The table below lists the transverse speed of sound, heat capacity at 300 K and elastic constant C33 of 7 crystals of two elements, calculated with PET-OMAD-S in UPET 0.3.1.

```
crystal           transverse speed of sound (km/s)  isobaric heat capacity at 300 K (J/(K·mol of atoms))  C33 (GPa)
TiO (NiAs type)                               5.56                                                    20      550.2
BeCl2 (P3_121)                                2.58                                                    21       65.4
SiGe (P-6m2)                                  3.43                                                    22      161.5
AlRu (NiAs type)                              2.66                                                    23      308.9
MoAs (I4_1md)                                 2.77                                                    23      236.1
NbIr (P4/mmm)                                 2.47                                                    24      401.4
PtSn (NiAs type)                              1.88                                                    25      276.1
```

PtSn has the highest heat capacity at 300 K, 25 J/(K·mol of atoms), and TiO the lowest, 20 J/(K·mol of atoms). Crystals with a higher transverse speed of sound mostly have a lower heat capacity at 300 K. Not every pair follows this. For MoAs and BeCl2 the transverse speed of sound is 2.77 km/s and 2.58 km/s, and the heat capacity at 300 K is 23 J/(K·mol of atoms) and 21 J/(K·mol of atoms), so MoAs has the higher transverse speed of sound but the higher heat capacity at 300 K.